Point defects in crystals that contain sulfur and their defect formation energy, maximum gap near the Fermi level and maximum shift of a host atom

The table lists the defect formation energy, maximum gap near the Fermi level and maximum shift of a host atom of 10 point defects in crystals that contain sulfur. We calculate all values with rev-vdW-DF2 in VASP.

| crystal | crystal structure | defect | defect formation energy (eV) | max. gap near the Fermi level (eV) | max. shift of a host atom (Å) |
|---|---|---|---|---|---|
| HfTiS4 | P-3m1 | Hf vacancy, cell of 23 atoms | 7.4 | 0.58 | 1.256 |
| HfSnS4 | P-3m1 | S-on-Hf antisite, cell of 24 atoms | 6.3 | 1.11 | 0.216 |
| WSeS | P-6m2 | S-on-W antisite (next to 6 S), cell of 24 atoms | 5.2 | 0.27 | 0.073 |
| WMo3SeS7 | Cm | S vacancy (site 6 of 7), cell of 23 atoms | 3.4 | 0.35 | 0.042 |
| SiS2 | Ibam | Si vacancy, cell of 35 atoms | 2.2 | 2.20 | 0.942 |
| ZnCdHgS3 | C2 | Hg-on-S antisite (site 1 of 4), cell of 24 atoms | 2.2 | 0.49 | 0.401 |
| BiSCl | Pnma | Ar interstitial, cell of 25 atoms | 1.8 | 1.77 | 0.683 |
| MnPS3 | C2/m | Mn vacancy, cell of 29 atoms | 1.5 | 0.37 | 0.145 |
| Al4Se3S | Cm | S interstitial, cell of 33 atoms | -1.1 | 1.28 | 2.948 |
| Zr2HfS6 | P-3m1 | O interstitial, cell of 37 atoms | -1.4 | 0.53 | 0.941 |

The maximum shift of a host atom and the maximum gap near the Fermi level mostly rise together: a larger maximum shift of a host atom usually comes with a larger maximum gap near the Fermi level. The Hf vacancy in HfTiS4 does not follow this trend. Its maximum shift of a host atom is larger than that of the Ar interstitial in BiSCl (1.256 Å against 0.683 Å), but its maximum gap near the Fermi level is smaller (0.58 eV against 1.77 eV). The S interstitial in Al4Se3S and the Si vacancy in SiS2 also break the trend. The maximum shift of a host atom of the S interstitial in Al4Se3S is larger (2.948 Å versus 0.942 Å), yet the S interstitial in Al4Se3S has a smaller maximum gap near the Fermi level, 1.28 eV against 2.20 eV. The Si vacancy in SiS2 and the O interstitial in Zr2HfS6 have nearly the same maximum shift of a host atom (0.942 Å and 0.941 Å), but their maximum gaps near the Fermi level differ clearly (2.20 eV and 0.53 eV).

These energies describe neutral defects, with atoms exchanged with the pure elements.